### Ionisation energy and electron affinity for a set of sheets that contain selenium

Here are the ionisation energy and electron affinity I calculated for 9 sheets that contain selenium, using PBE as implemented in GPAW.

| crystal | ionisation energy (eV) | electron affinity (eV) |
|---|---|---|
| Zr2Hf2Te3Se4S | 5.07 | 4.969 |
| PtPbSe4 | 5.34 | 5.254 |
| Ti2SeS3 | 6.32 | 5.834 |
| Zr2SeS3 | 6.10 | 5.272 |
| Hf2SeS3 | 6.05 | 5.101 |
| TiSe2 | 6.16 | 5.572 |
| ZrSn3Se8 | 6.04 | 5.786 |
| In4Te2SeS | 5.67 | 4.354 |
| AlSe | 5.84 | 3.828 |

The electron affinity follows the ionisation energy fairly well, in the sense that crystals whose ionisation energy is higher mostly have a larger electron affinity too. Not every pair fits, though. Zr2SeS3 has an ionisation energy of 6.10 eV and ZrSn3Se8 one of 6.04 eV, so Zr2SeS3 is the one with the higher ionisation energy, and still its electron affinity of 5.272 eV is smaller than the 5.786 eV of ZrSn3Se8. AlSe is likewise out of line when set next to Zr2Hf2Te3Se4S. It has the higher ionisation energy of the two (5.84 eV, against 5.07 eV for Zr2Hf2Te3Se4S), while its electron affinity of 3.828 eV is smaller than the 4.969 eV found for Zr2Hf2Te3Se4S. Of all the crystals in the table, Ti2SeS3 has the highest ionisation energy, at 6.32 eV, while Zr2Hf2Te3Se4S has the lowest, at 5.07 eV.